**Mean nearest-neighbour distance and band gap of crystals that contain arsenic**

This table contains calculated values of mean nearest-neighbour distance and band gap for 16 crystals that contain arsenic. The calculations used GFN1-xTB and were carried out in tblite.

```
crystal        structure  mean nearest-neighbour distance (Å)  band gap (eV)
AlB5As6               Pm                                 2.07          0.262
B4BiAsP2            Pmm2                                 2.04          1.131
B12BiSb2As3P6         Pm                                 2.03          1.109
B2AsP               P3m1                                 2.00          2.235
B2AsP                R3m                                 2.00          1.651
B5As2P3             Imm2                                 1.99          1.713
B3AsP2              P3m1                                 1.99          1.806
AlB7As8            P-6m2                                 1.97          0.000
AlB6As7             Fmm2                                 1.96          0.000
BAs                P-6m2                                 1.93          0.438
B3As2N              P3m1                                 1.83          0.000
B3AsN2             P-6m2                                 1.72          0.000
B8AsP3N4             R3m                                 1.70          0.887
B5As2N3              R3m                                 1.68          0.000
B7AsN6             I-4m2                                 1.63          0.000
AlB5AsN5              Cm                                 1.54          0.000
```

Averaged over the 7 crystals that contain phosphorus, the band gap is 1.505 eV. Averaged over the rest, it is 0.078 eV. In general, where the band gap is larger, the mean nearest-neighbour distance is larger too. The tendency does not hold for B5As2P3 compared with AlB5As6. Although the band gap of B5As2P3 is larger (1.713 eV against 0.262 eV), its mean nearest-neighbour distance, 1.99 Å, is smaller than the 2.07 Å of AlB5As6.